## Crystals that contain tungsten, calculated densities of states near the Fermi level

Below are densities of states near the Fermi level for 14 crystals that contain tungsten. These are calculated values, obtained with PBE in FLEUR MaX-R8.1. The crystal structures were relaxed beforehand with LDA. The mean atomic mass needs no calculation. It is fixed by the formula.

```
crystal,DOS within 0.2 eV of the Fermi level (states/eV per atom),mean atomic mass (u)
ReW3 (R-3m),0.690,184
TaCuRh3W (R3m),1.053,123
WMo4 (I4/m),0.563,114
CoWGe (P3_112),0.807,105
TaCo3CuW (R3m),1.295,101
AlCoW (P3_112),0.696,90
TaCo6W (P-6m2),0.905,90
TaNbW2CN3 (P4mm),0.361,87
TiZn6W (P4/mmm),0.350,78
TiNbW2Si4 (Pmm2),0.421,78
HfWO4 (I-4m2),0.398,71
NbWSi4 (C2/m),0.256,65
CrWB2 (Amm2),0.548,64
TiWSi4 (C2/m),0.312,57
```

Crystals with a higher mean atomic mass mostly have a higher density of states near the Fermi level as well. An exception: ReW3 has a higher mean atomic mass than TaCo3CuW (184 u against 101 u), yet its density of states near the Fermi level of 0.690 states/eV per atom is lower than the 1.295 states/eV per atom of TaCo3CuW. Splitting the table, the 4 crystals that contain cobalt average 0.926 states/eV per atom in density of states near the Fermi level. The others average 0.495 states/eV per atom.